The volume per atom, shortest interatomic distance, density and minimum direct gap tabulated here were calculated for 18 crystals of two elements. The calculations used PBEsol and were run in the unnamed code.

\begin{tabular}{lrrrrr}
\hline
crystal & structure & volume per atom (Å³) & shortest distance (Å) & density (g/cm³) & minimum direct gap (eV) \\
\hline
BN & wurtzite & 5.9 & 1.559 & 3.5 & 8.21 \\
AlN & rock salt & 8.3 & 2.023 & 4.1 & 5.63 \\
MgH2 & Pbcn & 9.8 & 1.904 & 1.5 & 3.52 \\
ZnO & wurtzite & 11.8 & 1.969 & 5.7 & 0.70 \\
SiC & Pnma & 11.8 & 1.830 & 2.8 & 3.01 \\
MgO & wurtzite & 11.9 & 1.976 & 2.8 & 3.36 \\
FeS2 & Pa-3 & 12.6 & 2.183 & 5.3 & 0.30 \\
Ta2O5 & Pmmm & 13.0 & 1.835 & 8.1 & 0.53 \\
BeS & wurtzite & 14.2 & 2.094 & 2.4 & 5.01 \\
MoS2 & 3R-MoS2 type & 16.2 & 2.380 & 5.5 & 1.87 \\
MgSe & rock salt & 20.2 & 2.725 & 4.2 & 2.50 \\
KH & NiAs type & 22.0 & 2.804 & 1.5 & 3.32 \\
MoTe2 & 2H-MoS2 type & 22.7 & 2.688 & 8.6 & 0.79 \\
CaSe & rock salt & 25.3 & 2.934 & 3.9 & 2.85 \\
SiSe2 & Ibam & 28.6 & 2.289 & 3.6 & 1.71 \\
AlSb & zinc blende & 29.2 & 2.666 & 4.2 & 1.48 \\
PbS & zinc blende & 35.0 & 2.833 & 5.7 & 1.15 \\
Cs2Se & Pnma & 42.5 & 3.467 & 4.5 & 1.94 \\
\hline
\end{tabular}

In terms of minimum direct gap, BN (8.21 eV) and FeS2 (0.30 eV) mark the two ends of the range. As a rule, though not without exceptions, the crystals with a larger minimum direct gap are those with a lower density. One departure from the trend involves BN and KH. The minimum direct gap is 8.21 eV for BN and 3.32 eV for KH, whereas the density is 3.5 g/cm³ and 1.5 g/cm³ respectively, so the density of BN is higher despite its larger minimum direct gap.